### Point defects in crystals that contain antimony: calculated change in volume per atom, density of states near the Fermi level and distance to the site's neighbours

Calculations with VASP at the PBEsol level supply the change in volume per atom, density of states near the Fermi level and distance to the site's neighbours of the 11 point defects in crystals that contain antimony assembled in the table.

| crystal | crystal structure | defect | change in volume (%) | DOS within 0.4 eV of the Fermi level (states/eV per atom) | mean distance to neighbours (Å) |
|---|---|---|---|---|---|
| GaInSbN | P3m1 | 25% Sn | 4.07 | 0.26 | 2.1222 |
| Ga4Sb3P | P-43m | Pb-doped, cell of 32 atoms | 2.54 | 0.13 | 2.8458 |
| LaAgSb2 | P4/nmm | 25% Bi | 1.51 | 0.32 | 2.9267 |
| Cu2Sb | P4/nmm | Zn-doped, cell of 24 atoms | 1.29 | 0.29 | 2.7175 |
| CoSbS | Pmn2_1 | Bi-doped, cell of 24 atoms | 0.92 | 0.29 | 2.5551 |
| La4Sb3 | I-43d | 8.33% Pb | 0.57 | 0.90 | 3.3502 |
| Ag12Sn3Sb | Pmm2 | 4.17% Mg | 0.53 | 0.25 | 2.9675 |
| Ga3SbS4 | I4/mmm | Sn-doped, cell of 32 atoms | -0.12 | 0.40 | 2.7196 |
| PdSb | NiAs type | Cd-doped, cell of 32 atoms | -0.49 | 0.46 | 2.7932 |
| AuSb2 | Pa-3 | Pd-doped, cell of 24 atoms | -1.22 | 0.41 | 2.6858 |
| Na2Ti2Sb2O | I4/mmm | 25% Mg | -3.16 | 0.51 | 2.9453 |

The highest density of states near the Fermi level in the set belongs to La4Sb3 with 8.33% Pb (0.90 states/eV per atom), and the lowest to Pb-doped Ga4Sb3P (0.13 states/eV per atom). In most of these crystals a higher density of states near the Fermi level is matched by a smaller change in volume per atom, although this holds as a tendency rather than a rule. A counterexample is provided by LaAgSb2 with 25% Bi, whose density of states near the Fermi level is higher than that of Ag12Sn3Sb with 4.17% Mg (0.32 states/eV per atom against 0.25 states/eV per atom) while its change in volume per atom is larger (1.51 % against 0.53 %).